# Survey of crystals that contain oxygen: maximum atomic spin moment and formation energy

This table gives calculated maximum atomic spin moment and formation energy for 8 crystals that contain oxygen. The method is PBEsol, and the program is Quantum ESPRESSO 7.5.

| crystal | structure | max. spin moment of an atom (μB) | formation energy (eV/atom) |
|---|---|---|---|
| MgTi4MnO8 | F-43m | 3.5 | -2.75 |
| MnFeSb2O6 | R3 | 3.4 | -1.35 |
| Sr4Fe3WO12 | P4/mmm | 3.2 | -2.32 |
| Cr2FeO4 | spinel | 3.1 | -1.73 |
| VO2 | I4/m | 0.8 | -2.41 |
| La2AlRuO6 | R-3 | 0.5 | -2.78 |
| Hf2TiNbO8 | Cmm2 | 0.3 | -3.20 |
| ZrTiNb2O8 | Pmm2 | 0.0 | -2.85 |

The maximum atomic spin moment ranges from 0.0 μB for ZrTiNb2O8 to 3.5 μB for MgTi4MnO8. Crystals with a larger maximum atomic spin moment mostly have a higher formation energy as well.

MgTi4MnO8 and Cr2FeO4 go against the tendency. With 3.5 μB against 3.1 μB, the maximum atomic spin moment of MgTi4MnO8 is larger, while its formation energy, -2.75 eV/atom, is lower than that of Cr2FeO4, -1.73 eV/atom. The 3 crystals that contain iron have a mean maximum atomic spin moment of 3.2 μB, the others one of 1.0 μB.